Below are the lattice parameter a, elastic constant C11 and elastic constant C12 for 9 crystals of space group Pm-3m that contain boron. I computed every value with PBEsol in GPAW 26.7.0.

```json
[
  {"crystal": "Sc3PbB", "a (Å)": 4.6257, "C11 (GPa)": 201.1, "C12 (GPa)": 27.6},
  {"crystal": "Sc3SnB", "a (Å)": 4.6004, "C11 (GPa)": 209.8, "C12 (GPa)": 28.9},
  {"crystal": "BaB6", "a (Å)": 4.2486, "C11 (GPa)": 396.0, "C12 (GPa)": 28.7},
  {"crystal": "SrB6", "a (Å)": 4.1723, "C11 (GPa)": 428.2, "C12 (GPa)": 15.0},
  {"crystal": "CaB6", "a (Å)": 4.1293, "C11 (GPa)": 440.8, "C12 (GPa)": 9.4},
  {"crystal": "LaB6", "a (Å)": 4.1289, "C11 (GPa)": 490.7, "C12 (GPa)": 26.9},
  {"crystal": "HfRh3B", "a (Å)": 4.0866, "C11 (GPa)": 436.3, "C12 (GPa)": 146.6},
  {"crystal": "YB6", "a (Å)": 4.0750, "C11 (GPa)": 472.1, "C12 (GPa)": 30.8},
  {"crystal": "LuB6", "a (Å)": 4.0584, "C11 (GPa)": 455.7, "C12 (GPa)": 39.9}
]
```

Of all rows, Sc3PbB shows the largest lattice parameter a, at 4.6257 Å. The smallest lattice parameter a belongs to LuB6, at 4.0584 Å. As a rough rule, a larger lattice parameter a comes with a lower elastic constant C11 in these crystals. Compare LaB6 and LuB6. The lattice parameter a of LaB6 is larger (4.1289 Å against 4.0584 Å), and still its elastic constant C11 is higher (490.7 GPa against 455.7 GPa). Replacing one element by the next in its group, CaB6 4.1293 Å, SrB6 4.1723 Å, BaB6 4.2486 Å, raises the lattice parameter a each time.